Here we collect 10 crystals with the rock-salt structure and their elastic constant C44, shear modulus and lattice parameter a. Every value was calculated with PET-OMAD-S, using UPET.

| crystal | C44 (GPa) | shear modulus (GPa) | a (Å) |
|---|---|---|---|
| AgI | 8.9 | 12.4 | 5.99 |
| PdSe | 5.7 | 25.2 | 5.19 |
| SiSn | 13.3 | 28.6 | 5.57 |
| YBi | 20.3 | 33.0 | 6.24 |
| YSb | 21.7 | 35.5 | 6.11 |
| YAs | 34.5 | 49.6 | 5.75 |
| LaN | 51.3 | 52.2 | 5.29 |
| ZrP | 29.1 | 59.2 | 5.23 |
| ZnO | 90.2 | 71.3 | 4.27 |
| SnC | 126.8 | 109.9 | 4.74 |

There is a rough trend that the shear modulus is higher where the elastic constant C44 is higher. AgI and PdSe go the other way. Although the elastic constant C44 of AgI (8.9 GPa) is higher than that of PdSe (5.7 GPa), the shear modulus of AgI (12.4 GPa) is lower than that of PdSe (25.2 GPa). Replacing one element by the next one down its group lowers the shear modulus each time (YAs 49.6 GPa, YSb 35.5 GPa, YBi 33.0 GPa). Of all crystals in the table, SnC has the highest shear modulus (109.9 GPa) and AgI the lowest shear modulus (12.4 GPa).